Mean nearest-neighbour distance and minimum direct gap of crystals that contain selenium

Calculations with rev-vdW-DF2, run in VASP 6.6.1, supplied the mean nearest-neighbour distance and minimum direct gap of the 12 crystals that contain selenium collected in the table below.

```
crystal             mean nearest-neighbour distance (Å)  minimum direct gap (eV)
BeSe (P-3m1)                                     2.2347                    4.093
P8Se11S (P1)                                     2.2966                    1.643
TiSn3Se5S3 (P3m1)                                2.6296                    0.353
GaSeBr7 (Pc)                                     2.3699                    2.089
Sn3Se4S2 (P3m1)                                  2.6863                    0.806
Mo2SeS3 (Pm)                                     2.4304                    1.467
Ca2Bi2Se5 (P-3m1)                                2.9145                    0.761
SnPbSeS (Amm2)                                   2.7260                    0.676
WMoSe3S (P2_1/m)                                 2.4759                    1.210
Ge2Sn3Se5S5 (P3m1)                               2.6049                    0.318
GeSnBi4Se8 (C2/m)                                2.8748                    0.232
In4TeSeS2 (Cm)                                   2.6070                    0.363
```

The mean nearest-neighbour distance and the minimum direct gap tend to pull in opposite directions: where the mean nearest-neighbour distance is larger, the minimum direct gap is usually smaller. Not every crystal follows suit. Although Ca2Bi2Se5 exceeds Ge2Sn3Se5S5 in mean nearest-neighbour distance, with 2.9145 Å against 2.6049 Å, its minimum direct gap of 0.761 eV is larger than that of Ge2Sn3Se5S5, which is 0.318 eV. At one end of the range stands BeSe, whose minimum direct gap of 4.093 eV is the largest here. At the other end is GeSnBi4Se8, with 0.232 eV.